The table lists 11 sheets that contain tellurium. For each one it gives the work function and density of states near the Fermi level. All values were calculated with PBEsol in VASP.

```
crystal       work function (eV)  DOS within 0.2 eV of the Fermi level (states/eV per atom)
Zr2SnTeSe3S2                5.43                                                       0.20
ScTe3                       5.04                                                       0.35
Ga2Te2Se                    5.07                                                       0.37
TiSnTe2Se2                  5.16                                                       0.42
Ga2Te3                      5.12                                                       0.45
ZrTiPTe2                    5.03                                                       0.47
HfVTe4                      4.83                                                       0.53
PtTe                        4.63                                                       0.58
ReTe2                       3.86                                                       0.69
NiBi2Te4                    4.36                                                       0.70
CrWSn2Te6                   4.54                                                       0.73
```

As a rule, a larger work function comes with a lower density of states near the Fermi level. There may be exceptions. Compare TiSnTe2Se2 (work function 5.16 eV, density of states near the Fermi level 0.42 states/eV per atom) with ScTe3 (work function 5.04 eV, density of states near the Fermi level 0.35 states/eV per atom). TiSnTe2Se2 has the larger work function, yet the higher density of states near the Fermi level.